# A table of crystals that contain platinum and their transverse speed of sound and shear modulus

Here are 12 crystals that contain platinum with their transverse speed of sound and shear modulus. None of these numbers were measured. They come from PET-OMat-S calculations run in UPET.

| crystal | structure | transverse speed of sound (km/s) | shear modulus (GPa) |
|---|---|---|---|
| CoPtSi2 | Pm | 3.0 | 83.4 |
| Fe2Ni4PdPt | Amm2 | 2.8 | 82.3 |
| TaPt2Si3 | Pmc2_1 | 2.6 | 78.5 |
| CoNiPd2Pt2 | P4mm | 2.3 | 75.5 |
| MnGaPtOs | F-43m | 2.2 | 71.6 |
| NiPtIr2Ge4 | Pm | 2.3 | 67.4 |
| Fe4Pt | I4/mmm | 2.3 | 59.9 |
| Pd3PtSi4 | Cmc2_1 | 2.6 | 57.6 |
| Ti3PtSi4 | Pm | 2.9 | 53.5 |
| Pd3Pt2IrGe3 | Pm | 1.8 | 42.8 |
| Pt4Bi3Sb5 | R3 | 1.8 | 38.5 |
| K2PtF4 | Fmmm | 1.3 | 7.7 |

The shear modulus and the transverse speed of sound tend to rise together. Where the shear modulus is higher, the transverse speed of sound is usually higher too. Not every crystal fits. CoNiPd2Pt2 has a higher shear modulus than Ti3PtSi4, 75.5 GPa against 53.5 GPa. Yet its transverse speed of sound is lower, 2.3 km/s against 2.9 km/s.

On average, the transverse speed of sound is 2.8 km/s for the 4 crystals that contain silicon, and 2.1 km/s for the others. CoPtSi2 has the highest transverse speed of sound in the table, at 3.0 km/s. K2PtF4 has the lowest, at 1.3 km/s.